The table gives density, formation energy and volume per atom of 12 crystals that contain ruthenium. These are calculated values, obtained with PET-OMat-S in UPET. Note on the mass column: it is taken from the formula and was not calculated.

\begin{tabular}{lrrrr}
\hline
crystal & density (g/cm³) & mean atomic mass (u) & formation energy (eV/atom) & volume per atom (Å³) \\
\hline
ZrRuN2 (P-6m2) & 8.25 & 55 & -0.218 & 11.083 \\
CoNiCuRu (F-43m) & 9.73 & 71 & 0.283 & 12.043 \\
RuMo7 (P2/m) & 10.31 & 97 & 0.063 & 15.560 \\
HfPtRuSi2 (I-4m2) & 11.26 & 106 & -0.783 & 15.653 \\
Al5CoPt3Ru (Amm2) & 10.56 & 88 & -0.853 & 13.840 \\
RuWCN (P-6m2) & 12.54 & 78 & 0.308 & 10.290 \\
Ti2RuSi2 (P4/mbm) & 5.72 & 51 & -0.798 & 14.697 \\
Ru3CN2 (Amm2) & 8.78 & 57 & 0.657 & 10.821 \\
RuB2 (Pmmn) & 7.54 & 41 & -0.267 & 9.003 \\
Co3IrRu3 (P3m1) & 12.45 & 96 & 0.081 & 12.812 \\
Nb2CuRu (P4mm) & 9.25 & 88 & -0.019 & 15.721 \\
Fe2PtRu (P4/mmm) & 12.85 & 102 & 0.014 & 13.174 \\
\hline
\end{tabular}

In most cases, a higher mean atomic mass goes with a higher density. Compare RuMo7 and RuWCN. Mean atomic mass: 97 u and 78 u. Density: 10.31 g/cm³ and 12.54 g/cm³. So RuMo7 has the higher mean atomic mass but the lower density. Density is mean atomic mass divided by volume per atom. RuMo7 has the heavier atoms, but its volume per atom is 15.560 Å³, against 10.290 Å³ for RuWCN. That makes RuMo7 the less dense one.